For 9 crystals that contain gold we calculated the minimum direct gaps with PBE, using FLEUR. The results are collected in the table below. The geometries were taken from earlier relaxations performed with PBEsol. Mean atomic masses were computed from the chemical formulae and do not depend on the calculations.

| crystal | structure | mean atomic mass (u) | minimum direct gap (eV) |
|---|---|---|---|
| AgAuS | Cmcm | 112.30 | 0.41 |
| CsAuO | Cmcm | 115.29 | 1.65 |
| AuCl | I4_1/amd | 116.21 | 1.49 |
| Au2GeO2 | C2/c | 99.71 | 0.94 |
| Au2S | Pn-3m | 142.00 | 2.01 |
| AlAuO2 | P6_3/mmc | 63.99 | 1.82 |
| In2AuCl3 | P-3m1 | 88.83 | 1.24 |
| AuBiF4 | Cmmm | 80.32 | 0.47 |
| KNa2AuO2 | I4mm | 52.34 | 2.35 |

Within this set, the minimum direct gap does not vary with the mean atomic mass in any systematic way. At 2.35 eV, the minimum direct gap of KNa2AuO2 is the largest in the set. The smallest value, 0.41 eV, belongs to AgAuS.